# Calculated defect formation energy and gap between filled and empty levels of point defects in crystals that contain zinc

These are calculated values, not measured ones: defect formation energy and gap between filled and empty levels for 8 point defects in crystals that contain zinc, computed with PBEsol using Quantum ESPRESSO.

```
crystal    crystal structure                                               defect  defect formation energy (eV)  gap between filled and empty levels (eV)
MgZnO2                 P-4m2                  Mg-on-Zn antisite, cell of 32 atoms                        -2.319                                       2.1
MgZn3HgS5                R3m  S vacancy (next to 3 Hg and 1 Zn), cell of 29 atoms                         0.974                                       1.7
ZnTe                  P6_3mc           Zn vacancy (site 2 of 2), cell of 31 atoms                         1.296                                       0.0
Zn3HgSeS3               P3m1                    Se interstitial, cell of 33 atoms                         1.814                                       1.0
HfZn4SiO8                I-4                    Si interstitial, cell of 29 atoms                         2.153                                       1.5
Zn3Te2S                 P3m1           Te vacancy (site 3 of 4), cell of 35 atoms                         2.706                                       0.2
Mg2ZnO3                P-3m1  O vacancy (next to 3 Mg and 3 Zn), cell of 23 atoms                         5.287                                       1.9
Mg3ZnO4                   Pm            O vacancy (site 3 of 4), cell of 31 atoms                         6.138                                       1.8
```

Sorting by gap between filled and empty levels does not put the defect formation energy in any recognizable order. The defect formation energy ranges from -2.319 eV for the Mg-on-Zn antisite in MgZnO2 up to 6.138 eV for the O vacancy in Mg3ZnO4. All defects here are neutral. Their energies refer to atoms exchanged with the pure elements.